### Table of Fermi velocities for crystals that contain iron

This table lists the Fermi velocities of 7 crystals that contain iron, which I calculated with WC in SIESTA 5.4.2. The structures used here had already been relaxed with PBEsol. The mean atomic mass is not a result of the calculations. It follows directly from each formula.

| crystal | mean Fermi velocity (×10⁵ m/s) | mean atomic mass (u) |
|---|---|---|
| FeMoSbP (P3m1) | 2.4 | 76 |
| FeMoBiP (P3m1) | 2.5 | 98 |
| AlFe3 (Fm-3m) | 2.6 | 49 |
| FeMoAsP (P3m1) | 2.8 | 64 |
| FeCoPt2 (I-4m2) | 3.1 | 126 |
| FePt (P4/mmm) | 5.3 | 125 |
| AlFeCo2 (Heusler) | 6.3 | 50 |

The Fermi velocity is highest for AlFeCo2, at 6.3 ×10⁵ m/s, and lowest for FeMoSbP, at 2.4 ×10⁵ m/s. Across this table, the Fermi velocity shows no clear dependence on the mean atomic mass. I split the table into the 3 crystals that contain molybdenum and the others. The mean Fermi velocity is 2.6 ×10⁵ m/s for the first group and 4.3 ×10⁵ m/s for the second. In the series FeMoAsP 2.8 ×10⁵ m/s, FeMoSbP 2.4 ×10⁵ m/s, FeMoBiP 2.5 ×10⁵ m/s, only one element changes, moving down a group of the periodic table, but the Fermi velocity neither rises nor falls all the way.